### Computed bulk modulus, elastic constant C33 and volume per atom of crystals that contain mercury

The table lists 6 crystals that contain mercury with their bulk modulus, elastic constant C33 and volume per atom. We calculated these values with PBE, using VASP.

| crystal | structure | bulk modulus (GPa) | C33 (GPa) | volume per atom (Å³) |
|---|---|---|---|---|
| HgCdTe2 | P-4m2 | 35 | 44.9 | 36.60 |
| ZnCdHgTe3 | P3m1 | 36 | 67.5 | 34.15 |
| Ga2HgSe4 | I-4 | 31 | 47.6 | 27.17 |
| Cd4HgS5 | R3m | 53 | 86.7 | 26.28 |
| HgSiAsN | P3m1 | 75 | 185.6 | 19.36 |
| MgHgO2 | P3m1 | 90 | 198.9 | 14.99 |

In most cases, the crystals with a higher elastic constant C33 have a smaller volume per atom. The trend does not hold for ZnCdHgTe3 and Ga2HgSe4. ZnCdHgTe3 has an elastic constant C33 of 67.5 GPa, which is higher than the 47.6 GPa of Ga2HgSe4. Its volume per atom of 34.15 Å³ is still larger than the 27.17 Å³ of Ga2HgSe4. We separate the 3 crystals that contain cadmium from the rest. Their mean volume per atom is 32.34 Å³, against 20.51 Å³ for the others. The volume per atom spans from 14.99 Å³ for MgHgO2 to 36.60 Å³ for HgCdTe2.